This section reports elastic constant C12 and elastic constant C11 of 11 crystals of two elements, computed with WC in SIESTA. Unlike the other columns, the mean atomic mass is obtained from the formula and not computed.

```
crystal	structure	C12 (GPa)	C11 (GPa)	mean atomic mass (u)
SiC	P6_3mc	109.30	494	20.05
NbH2	fluorite	143.84	294	31.64
ScRu	CsCl type	108.17	264	73.01
Ti3Cu	Pm-3n	81.74	236	51.79
TiAl	P4/mmm	61.92	204	37.42
CuPd	CsCl type	162.33	190	84.98
Al2S3	R-3c	67.45	182	30.03
AuSn	NiAs type	85.23	98	157.84
MgTe	NiAs type	37.70	80	75.95
CdTe	zinc blende	39.69	55	120.00
GeO2	P3_121	28.48	55	34.88
```

With almost equal elastic constants C12, 109.30 GPa for SiC and 108.17 GPa for ScRu, the two crystals differ clearly in elastic constant C11, at 494 GPa and 264 GPa. The elastic constant C12 and the elastic constant C11 broadly rise together: a higher elastic constant C12 usually comes with a higher elastic constant C11. A counterexample is CuPd against ScRu: its elastic constant C12 is higher (162.33 GPa against 108.17 GPa), but its elastic constant C11 of 190 GPa is lower than the 264 GPa of ScRu. One more exception is given by AuSn and TiAl. Although the elastic constant C12 of AuSn is higher (85.23 GPa compared with 61.92 GPa), the elastic constant C11 of AuSn is lower (98 GPa compared with 204 GPa).